## Computed minimum direct gaps for a set of crystals of space group P3m1

Using VASP at the G0W0@PBE level, we have calculated the minimum direct gaps of 6 crystals of space group P3m1. The results are collected in the table below. The geometries used here were obtained from earlier relaxations with PBEsol. The mean atomic mass requires no calculation, as it is fixed by the chemical formula.

```
crystal	minimum direct gap (eV)	mean atomic mass (u)
LaYTe3	1.524	122.12
Ca2AsCl	2.583	47.63
ScGaInN3	2.574	45.25
ScGa2InO6	3.353	39.52
YAlO3	4.853	32.78
Si3SnC4	3.397	31.38
```

The largest minimum direct gap in the table belongs to YAlO3 (4.853 eV), and the smallest to LaYTe3 (1.524 eV). The minimum direct gap and the mean atomic mass broadly move in opposite directions: where the former is larger, the latter is usually lower. Comparing Ca2AsCl with ScGaInN3 illustrates a departure from the trend. With a minimum direct gap of 2.583 eV against 2.574 eV, Ca2AsCl might be expected to follow the pattern, yet its mean atomic mass of 47.63 u is higher than the 45.25 u found for ScGaInN3.